Results for point defects in crystals that contain silicon: density of states near the Fermi level, distance to the site's neighbours and change in volume per atom

The table lists density of states near the Fermi level, distance to the site's neighbours and change in volume per atom for 11 point defects in crystals that contain silicon. I calculated every value with PBE, running the unnamed code.

```
crystal,crystal structure,defect,DOS within 0.4 eV of the Fermi level (states/eV per atom),mean distance to neighbours (Å),change in volume (%)
BaSc4Si3,P4/mmm,25% Mn,0.770,2.95,-5.09
Ti3MoSi8,Imm2,"Hf-doped, cell of 60 atoms",0.412,2.73,0.82
HfTiSi2Ge2,F222,12.5% Sc,0.362,2.80,0.10
VSiC2,P3m1,25% Bi,0.291,2.46,16.06
Pt4Si3Ge,Pm,"As-doped, cell of 32 atoms",0.282,2.71,1.12
ZrSi2,Cmcm,"Hf-doped, cell of 30 atoms",0.254,2.81,-0.24
ZnSiAs2,R3m,14.3% Ga,0.175,2.47,0.59
SiGe4Sn3,P3m1,"Ga-doped, cell of 32 atoms",0.130,2.58,0.41
Si2GeSnC2,P3m1,"Ga-doped, cell of 54 atoms",0.126,2.30,-0.03
Si6GeC5,Cm,16.7% Ga,0.089,2.00,1.57
Si4GeSnC4,Cm,"Al-doped, cell of 30 atoms",0.059,2.03,1.03
```

Broadly speaking, a crystal with a larger distance to the site's neighbours also has a higher density of states near the Fermi level, but the pattern is not strict. Against this, Hf-doped ZrSi2 has a larger distance to the site's neighbours than Hf-doped Ti3MoSi8 (2.81 Å against 2.73 Å), while its density of states near the Fermi level is lower: 0.254 states/eV per atom against 0.412 states/eV per atom.